Crystals of space group I-42d: calculated density, minimum direct gap and lattice parameter a

We compute the density, minimum direct gap and lattice parameter a of 11 crystals of space group I-42d with r2SCAN+D4, using the unnamed plane-wave code, and collect the results in the table below. We derive the mean atomic mass from each formula, independently of the calculations.

| crystal | density (g/cm³) | mean atomic mass (u) | minimum direct gap (eV) | a (Å) |
|---|---|---|---|---|
| GaAlP2 | 3.26 | 40 | 1.9 | 5.45 |
| Ga2SiS | 3.90 | 50 | 1.9 | 5.51 |
| GaCuSe2 | 5.62 | 73 | 0.6 | 5.58 |
| AgGaS2 | 4.73 | 60 | 1.6 | 5.73 |
| Mg2SeS | 2.74 | 40 | 3.7 | 5.79 |
| LiGaSe2 | 4.24 | 59 | 2.8 | 5.84 |
| LiAlSe2 | 3.48 | 48 | 3.5 | 5.84 |
| LiInSe2 | 4.47 | 70 | 2.1 | 5.96 |
| AlAgSe2 | 5.00 | 73 | 1.8 | 5.98 |
| Cd2SeS | 5.21 | 84 | 1.3 | 5.98 |
| In2AsP | 5.20 | 84 | 0.6 | 5.99 |

In2AsP has the largest lattice parameter a in the table (5.99 Å), and GaAlP2 has the smallest lattice parameter a (5.45 Å). The lattice parameter a and the mean atomic mass follow a common trend: where the lattice parameter a is larger, the mean atomic mass is usually higher too. LiGaSe2 and GaCuSe2 illustrate a departure: the lattice parameter a is 5.84 Å for LiGaSe2 and 5.58 Å for GaCuSe2, but the mean atomic mass of LiGaSe2 (59 u) is lower than that of GaCuSe2 (73 u). Averaged over the 5 crystals that contain gallium, the lattice parameter a is 5.62 Å. The other crystals give a mean of 5.92 Å.